# The band gap, volume per atom and density of crystals of space group Pm that contain arsenic

I ran PBEsol calculations in VASP 6.6.1 for 6 crystals of space group Pm that contain arsenic, and the table gives the band gap, volume per atom and density that came out of them.

| crystal | band gap (eV) | volume per atom (Å³) | density (g/cm³) |
|---|---|---|---|
| AlGa2InSb2As2 | 0.00 | 27.0 | 5.2 |
| Al4SbAsP2 | 0.45 | 23.1 | 3.3 |
| In4SbAsP2 | 0.00 | 28.3 | 5.3 |
| Ga4SbAsP2 | 0.23 | 22.6 | 4.9 |
| AlIn2As3 | 0.24 | 26.3 | 5.1 |
| Ga2InBAs4 | 0.00 | 21.5 | 5.5 |

- Crystals with a higher density mostly have a smaller band gap.
- AlIn2As3 and Ga4SbAsP2 go against this: with 5.1 g/cm³ against 4.9 g/cm³, AlIn2As3 has the higher density, while its band gap (0.24 eV) is larger than that of Ga4SbAsP2 (0.23 eV).
- For Al4SbAsP2 0.45 eV, Ga4SbAsP2 0.23 eV, In4SbAsP2 0.00 eV, where one element is replaced by the next heavier member of its group, the band gap goes down every time.

Band gaps calculated with PBEsol are usually smaller than measured ones.